### Computed maximum atomic spin moment and volume per atom for crystals of space group I4/m

Below are the calculated maximum atomic spin moment and volume per atom of 14 crystals of space group I4/m. All values come from PBE calculations in VASP. Not all of these crystals are necessarily accessible in practice. The calculations do not address this, and some structures are purely hypothetical.

| crystal | max. spin moment of an atom (μB) | volume per atom (Å³) |
|---|---|---|
| Nb5Ni4P4 | 0.0 | 13.57 |
| Nb5Ni4Si4 | 0.0 | 14.12 |
| Ta5Ni4P4 | 0.0 | 13.42 |
| CoMo9B6 | 0.0 | 11.46 |
| Nb5Fe4Si4 | 0.0 | 14.02 |
| NbV4Cu4P4 | 0.0 | 12.84 |
| Sr2PdIrO6 | 1.2 | 13.26 |
| Sr2RuSnO6 | 1.4 | 13.20 |
| NiWPb2O6 | 1.6 | 12.86 |
| Ca2VAsO6 | 1.8 | 11.06 |
| Ti2Cr2FeBi2 | 2.1 | 18.32 |
| Sr2CoReO6 | 2.3 | 12.56 |
| CaMnS3 | 3.0 | 18.94 |
| NbMn4Ni4As4 | 3.2 | 13.80 |

In this table, the volume per atom and the maximum atomic spin moment show no clear relation.